Table: reflectance at 589 nm, refractive index at 193 nm and extinction coefficient at 589 nm of crystals that contain indium

For 8 crystals that contain indium, the reflectance at 589 nm, refractive index at 193 nm and extinction coefficient at 589 nm were calculated with r2SCAN (shifted to the evGW0@r2SCAN gap) in VASP. The results are given below.

```
crystal       structure  reflectance at 589 nm (%)  refractive index at 193 nm  extinction coefficient at 589 nm
Mg2InAgS4         I-42m                       14.2                         2.4                              0.00
InAgSe2           I-42d                       25.2                         2.4                              0.45
AlGa4In3N8           Pm                       19.6                         2.5                              0.14
Sc2In2N3F3           C2                       14.8                         2.1                              0.00
Sc2In2As3F3          C2                       35.2                         1.4                              0.71
Sc2In2P3F3           C2                       27.6                         1.5                              0.21
Mg4GaInAg2S8       Amm2                       14.0                         2.7                              0.00
AlGa4In3As8          Pm                       31.6                         1.7                              0.20
```

Of the crystals in the table, Mg4GaInAg2S8 has the highest refractive index at 193 nm, at 2.7, and Sc2In2As3F3 has the lowest refractive index at 193 nm, at 1.4. Crystals with a higher reflectance at 589 nm tend to have a lower refractive index at 193 nm, though not without exception. InAgSe2 is an exception to this: its reflectance at 589 nm is higher than that of Sc2In2N3F3 (25.2 % against 14.8 %), yet its refractive index at 193 nm is higher (2.4 against 2.1). Averaged over the 3 crystals that contain fluorine, the refractive index at 193 nm is 1.7. For the rest of the table the mean is 2.3. The refractive index at 193 nm decreases monotonically along the group series Sc2In2N3F3 2.1, Sc2In2P3F3 1.5, Sc2In2As3F3 1.4.